**Density of states near the Fermi level and Fermi velocity of crystals of space group R3m**

This entry gives density of states near the Fermi level and Fermi velocity for 10 crystals of space group R3m. The values come from WC calculations in SIESTA. The crystal structures come from an earlier relaxation with r2SCAN. Mean atomic mass does not depend on the calculations. The formula fixes it.

| crystal | mean atomic mass (u) | DOS within 0.2 eV of the Fermi level (states/eV per atom) | mean Fermi velocity (×10⁵ m/s) |
|---|---|---|---|
| TiMoCN | 42 | 0.391 | 5.24 |
| NbSiC2 | 36 | 0.460 | 3.41 |
| NbVSiN | 46 | 0.945 | 2.98 |
| TaVSiC | 68 | 0.901 | 3.47 |
| LaLuBiP | 138 | 0.220 | 5.56 |
| ZrMoCN | 53 | 0.385 | 4.85 |
| HfMoCN | 75 | 0.390 | 5.21 |
| NbVCN | 42 | 0.430 | 4.55 |
| TaAlSiC | 62 | 0.261 | 6.42 |
| LaLuBiAs | 149 | 0.179 | 5.82 |

Density of states near the Fermi level ranges from 0.179 states/eV per atom for LaLuBiAs to 0.945 states/eV per atom for NbVSiN. The Fermi velocity mostly runs against the density of states near the Fermi level. A higher density of states near the Fermi level tends to mean a lower Fermi velocity. TiMoCN goes against this: its density of states near the Fermi level is higher than that of ZrMoCN (0.391 states/eV per atom against 0.385 states/eV per atom), yet its Fermi velocity is higher (5.24 ×10⁵ m/s against 4.85 ×10⁵ m/s).